To get a feel for how such data can be read, we start from a table of 11 crystals that contain titanium. Their mean nearest-neighbour distance, formation energy and Fermi velocity were calculated with r2SCAN in VASP. The values of mean atomic mass are not outcomes of the calculations but follow from the formula of each crystal.

```json
[
  {"crystal": "Ti2O", "structure": "CdI2 type", "mean nearest-neighbour distance (Å)": 2.146, "formation energy (eV/atom)": -2.010, "mean atomic mass (u)": 37, "mean Fermi velocity (×10⁵ m/s)": 4.2},
  {"crystal": "TiSb", "structure": "NiAs type", "mean nearest-neighbour distance (Å)": 2.807, "formation energy (eV/atom)": -0.569, "mean atomic mass (u)": 85, "mean Fermi velocity (×10⁵ m/s)": 2.7},
  {"crystal": "TiPd", "structure": "P2_1/m", "mean nearest-neighbour distance (Å)": 2.693, "formation energy (eV/atom)": -0.556, "mean atomic mass (u)": 77, "mean Fermi velocity (×10⁵ m/s)": 3.1},
  {"crystal": "Ti2CuRu", "structure": "P4/mmm", "mean nearest-neighbour distance (Å)": 2.653, "formation energy (eV/atom)": -0.431, "mean atomic mass (u)": 65, "mean Fermi velocity (×10⁵ m/s)": 2.8},
  {"crystal": "TiNbGe2", "structure": "Cmmm", "mean nearest-neighbour distance (Å)": 2.613, "formation energy (eV/atom)": -0.363, "mean atomic mass (u)": 72, "mean Fermi velocity (×10⁵ m/s)": 4.4},
  {"crystal": "TiPtN2", "structure": "R-3m", "mean nearest-neighbour distance (Å)": 2.148, "formation energy (eV/atom)": -0.206, "mean atomic mass (u)": 68, "mean Fermi velocity (×10⁵ m/s)": 4.2},
  {"crystal": "TiIrRu2", "structure": "P4/mmm", "mean nearest-neighbour distance (Å)": 2.707, "formation energy (eV/atom)": -0.150, "mean atomic mass (u)": 111, "mean Fermi velocity (×10⁵ m/s)": 3.7},
  {"crystal": "TiTaMo2", "structure": "P4/mmm", "mean nearest-neighbour distance (Å)": 2.762, "formation energy (eV/atom)": -0.092, "mean atomic mass (u)": 105, "mean Fermi velocity (×10⁵ m/s)": 4.6},
  {"crystal": "TiZn2Co", "structure": "Heusler", "mean nearest-neighbour distance (Å)": 2.566, "formation energy (eV/atom)": -0.085, "mean atomic mass (u)": 59, "mean Fermi velocity (×10⁵ m/s)": 3.6},
  {"crystal": "TiWSi", "structure": "P3m1", "mean nearest-neighbour distance (Å)": 2.554, "formation energy (eV/atom)": 0.072, "mean atomic mass (u)": 87, "mean Fermi velocity (×10⁵ m/s)": 2.4},
  {"crystal": "TiW", "structure": "CsCl type", "mean nearest-neighbour distance (Å)": 2.744, "formation energy (eV/atom)": 0.127, "mean atomic mass (u)": 116, "mean Fermi velocity (×10⁵ m/s)": 4.6}
]
```

Knowing the formation energy of a crystal in this table does not tell us much about its Fermi velocity, since the two show no clear relation here.